Calculated work function and surface energy of films that contain nickel

The table lists the work function and surface energy of 13 films that contain nickel, as calculated with r2SCAN in GPAW.

\begin{tabular}{lrrrr}
\hline
crystal & crystal structure & film & work function (eV) & surface energy (J/m²) \\
\hline
HfAlNi(10-10) & P-62m & 11.8 Å & 3.97 & 2.4 \\
GaNiIrBi(010) & Pmn2\_1 & 10.5 Å & 4.32 & 1.5 \\
NiRuSi2(100) & P2\_1 & 13.8 Å & 4.35 & 1.9 \\
MgGaNi2(110) & Heusler & 6.2 Å & 4.38 & 1.3 \\
TaNi3(001) & Pmmn & 13.5 Å & 4.46 & 2.8 \\
NiCuSb2(11-20) & P-3m1 & 8.1 Å & 4.60 & 0.8 \\
NiRuGe2(010) & Pmn2\_1 & 5.6 Å & 4.67 & 2.4 \\
Ni2B(101) & I4/mcm & 8.0 Å & 4.88 & 2.5 \\
NiCu5(100) & C2/m & 6.1 Å & 4.90 & 1.6 \\
CoNiPdSi6(100) & Imm2 & 7.7 Å & 4.93 & 1.3 \\
Ni2PtSi4(11-20) & R-3m & 9.2 Å & 4.95 & 1.6 \\
HfNiGe2(100) & Pmn2\_1 & 3.9 Å & 4.95 & 1.2 \\
CoNiSi4(11-20) & R-3m & 7.5 Å & 5.07 & 1.7 \\
\hline
\end{tabular}

For these crystals, the work function cannot be judged from the surface energy, as no clear trend is seen. Of all entries, the surface energy is highest for TaNi3(001) (2.8 J/m²) and lowest for NiCuSb2(11-20) (0.8 J/m²).